Volume per atom and longitudinal speed of sound of crystals of space group I-4m2

Here 12 crystals of space group I-4m2 are set side by side by their volume per atom and longitudinal speed of sound. Every value was computed with r2SCAN using VASP.

```
crystal     volume per atom (Å³)  longitudinal speed of sound (km/s)
Th2SiGeO8                   14.0                               6.054
Al3P2N                      16.5                               8.697
Al4GaAs3N2                  17.2                               6.717
Al3As2N                     17.7                               6.786
Si2Ge                       20.9                               7.202
Al3As2P                     22.0                               6.630
In3As2N                     23.5                               4.406
AlIn2AsP2                   24.6                               5.232
GaIn2AsP2                   24.7                               4.936
Al3SbAs2                    25.0                               5.591
GaIn2Sb2P                   29.8                               4.189
Cd2HgTe3                    35.4                               3.054
```

Broadly speaking, a larger volume per atom goes hand in hand with a lower longitudinal speed of sound in this table. Si2Ge and Th2SiGeO8 go against the tendency: Si2Ge has the larger volume per atom of the two (20.9 Å³ against 14.0 Å³), while its longitudinal speed of sound is higher (7.202 km/s against 6.054 km/s).

A second exception involves Al3SbAs2 and In3As2N: Al3SbAs2 has the larger volume per atom, 25.0 Å³ against 23.5 Å³, yet its longitudinal speed of sound is higher, at 5.591 km/s compared with 4.406 km/s for In3As2N. Taken as a group, the 4 crystals that contain nitrogen reach an average volume per atom of 18.7 Å³, whereas the rest average 24.6 Å³. The largest volume per atom in the table belongs to Cd2HgTe3, at 35.4 Å³, while Th2SiGeO8 sits at the other end with 14.0 Å³.